### Calculated volume per atom, formation energy and density for crystals of space group Cmmm

What you see in the table are the volume per atom, formation energy and density of 7 crystals of space group Cmmm, calculated with PBEsol using GPAW.

| crystal | volume per atom (Å³) | formation energy (eV/atom) | density (g/cm³) |
|---|---|---|---|
| Pb4TeSeS2 | 28.23 | -0.456 | 8.084 |
| HfSi | 17.09 | -0.533 | 10.037 |
| TaMo | 16.36 | -0.098 | 14.052 |
| NbPF | 15.81 | -1.169 | 5.001 |
| CaCdF4 | 15.45 | -3.002 | 4.094 |
| VWSi4 | 13.06 | -0.485 | 7.358 |
| MgPt3O6 | 11.10 | -1.045 | 10.550 |

Roughly speaking, the crystals that have the higher density are also the ones with the higher formation energy, though there are exceptions. Not every pair fits. For MgPt3O6 the density is 10.550 g/cm³ and for Pb4TeSeS2 it is 8.084 g/cm³, so MgPt3O6 is ahead there. Its formation energy, however, is lower: -1.045 eV/atom for MgPt3O6, -0.456 eV/atom for Pb4TeSeS2.